The table lists the Fermi velocity, density and mean nearest-neighbour distance of 6 crystals of space group Pm-3m, calculated with AM05 in VASP 6.6.1.

```
crystal,mean Fermi velocity (×10⁵ m/s),density (g/cm³),mean nearest-neighbour distance (Å)
Si,13.232,3.0,2.5036
S,15.113,3.3,2.5364
As,16.848,6.4,2.6890
In,13.689,6.9,3.0162
Sb,16.207,7.0,3.0624
Bi,16.955,10.3,3.2281
```

The ranking by density matches the ranking by mean nearest-neighbour distance for every crystal in the table. Of all entries, the highest density belongs to Bi (10.3 g/cm³) and the lowest density to Si (3.0 g/cm³).